The following table gathers calculated values of the maximum atomic spin moment, basal-plane Drude plasma energy and degree of spin polarisation near the Fermi level for 9 crystals that contain cobalt. All of them come from PBE calculations carried out in VASP 6.6.1.

| crystal | structure | max. spin moment of an atom (μB) | basal-plane Drude plasma energy (eV) | degree of spin polarisation (%) |
|---|---|---|---|---|
| TaCo2Cu | P4/mmm | 0.2 | 3.07 | 20 |
| LaCo2P2 | I4/mmm | 0.5 | 3.87 | 35 |
| Co3B | P-3m1 | 1.7 | 5.72 | 51 |
| AlCo2Ag | P-6m2 | 1.1 | 4.74 | 52 |
| FeCoPt2 | I-4m2 | 3.0 | 4.81 | 55 |
| Fe2CoNi2 | I4/mmm | 2.8 | 5.68 | 56 |
| Co2CuAg | P-6m2 | 1.7 | 6.73 | 68 |
| Co2PdPt | I4/mmm | 1.9 | 6.24 | 71 |
| Co2NiAg | P4/mmm | 1.8 | 6.05 | 79 |

The basal-plane Drude plasma energy is highest for Co2CuAg (6.73 eV) and lowest for TaCo2Cu (3.07 eV). Crystals with a higher degree of spin polarisation near the Fermi level mostly show a higher basal-plane Drude plasma energy too, even if a few do not follow this pattern. Compare FeCoPt2 with Co3B. Although FeCoPt2 has the higher degree of spin polarisation near the Fermi level (55 % versus 51 %), its basal-plane Drude plasma energy of 4.81 eV is lower than that of Co3B, which is 5.72 eV. For Co2NiAg and Co2CuAg, the degree of spin polarisation near the Fermi level values are 79 % and 68 %, respectively, so Co2NiAg has the higher degree of spin polarisation near the Fermi level. Its basal-plane Drude plasma energy of 6.05 eV is nevertheless lower than the 6.73 eV of Co2CuAg, which again goes against the tendency.